Lattice parameter a, formation energy, density of states near the Fermi level and Fermi velocity across crystals of the WC type

This table holds lattice parameter a, formation energy, density of states near the Fermi level and Fermi velocity for 7 crystals of the WC type, all calculated in VASP at the optB88-vdW level.

```
crystal,a (Å),formation energy (eV/atom),DOS within 0.2 eV of the Fermi level (states/eV per atom),mean Fermi velocity (×10⁵ m/s)
LuTe,4.01,-1.116,1.0,3.587
MoP,3.26,-0.632,0.4,5.876
WP,3.26,-0.363,0.4,6.440
TiTe,3.68,-0.638,0.4,1.884
NbP,3.34,-1.002,0.3,3.031
ZrTe,3.80,-0.909,0.2,2.645
TaP,3.33,-0.915,0.2,4.025
```

- Averaged over the 3 crystals that contain tellurium, lattice parameter a is 3.83 Å. Over the remaining crystals it is 3.30 Å.
- Crystals with a higher Fermi velocity mostly have a smaller lattice parameter a.
- The tendency does not hold for LuTe and TiTe. Despite a higher Fermi velocity (3.587 ×10⁵ m/s against 1.884 ×10⁵ m/s), LuTe has a larger lattice parameter a, 4.01 Å against 3.68 Å.